### Table of minimum direct gaps for crystals that contain gallium

Below are the minimum direct gaps of 13 crystals that contain gallium. These were computed, not measured. We used LDA as run in SIESTA. We did not relax the structures here. That had been done earlier with r2SCAN+D3(BJ). Unlike the other columns, the mean atomic mass was not computed. It was derived from the formula.

| crystal | minimum direct gap (eV) | mean atomic mass (u) |
|---|---|---|
| Ga4Se3S (P3m1) | 0.9 | 68.48 |
| GaS (P6_3/mmc) | 1.6 | 50.89 |
| GaIn3Se3S (P3m1) | 0.4 | 85.39 |
| GaIn3S4 (Cm) | 0.7 | 67.80 |
| GaIn3Te4 (Pm) | 0.1 | 115.57 |
| GaIn3Se4 (P3m1) | 0.2 | 91.26 |
| GaSe (P6_3mc) | 0.8 | 74.35 |
| GaAuF4 (Cmmm) | 0.4 | 57.11 |
| Al2GaB3N6 (P-6m2) | 1.6 | 20.01 |
| GaB7N8 (Imm2) | 1.8 | 16.09 |
| Ga2TeSe (P3m1) | 0.3 | 86.50 |
| GaInTe2 (P3m1) | 0.2 | 109.94 |
| GaInS2 (P3m1) | 0.9 | 62.17 |

A larger minimum direct gap generally went with a lower mean atomic mass. This was a tendency, not a strict rule. Ga4Se3S went against this. Its minimum direct gap was larger than that of GaAuF4 (0.9 eV against 0.4 eV). Yet its mean atomic mass was higher: 68.48 u against 57.11 u.